For each of 8 point defects in crystals that contain tin, the file records the change in volume per atom and distance to the site's neighbours as calculated with PBE+D3(BJ) using Quantum ESPRESSO 7.5.

| crystal | crystal structure | defect | change in volume (%) | mean distance to neighbours (Å) |
|---|---|---|---|---|
| SnS2 | P6_3mc | 25% Cl | 6.2 | 2.83 |
| BaSnF4 | P4/nmm | Ga-doped, cell of 24 atoms | -2.3 | 2.06 |
| SnO | P4/nmm | F-doped, cell of 32 atoms | -1.2 | 2.40 |
| SnSeS | P6_3mc | As-doped, +1.6% biaxial strain in the (0001) plane, cell of 24 atoms | -3.2 | 2.71 |
| ZnSn7O8 | Pmm2 | 12.5% N | -2.5 | 2.21 |
| Sn2Se3S | P2/m | Cl-doped, cell of 24 atoms | 0.6 | 2.81 |
| Sn3PbO4 | P4mm | 16.7% Ga | -4.9 | 2.13 |
| Sn2SeS3 | P3m1 | Sb-doped, cell of 24 atoms | 0.7 | 2.95 |

Crystals with a larger change in volume per atom generally also have a larger distance to the site's neighbours, although the pattern is not without exceptions. Ga-doped BaSnF4 and As-doped SnSeS go against this tendency. The change in volume per atom of Ga-doped BaSnF4 is larger (-2.3 % compared with -3.2 %), but its distance to the site's neighbours, at 2.06 Å, is smaller than the 2.71 Å of As-doped SnSeS. Of the crystals listed, Ga-doped BaSnF4 has the smallest distance to the site's neighbours (2.06 Å) and Sb-doped Sn2SeS3 the largest (2.95 Å).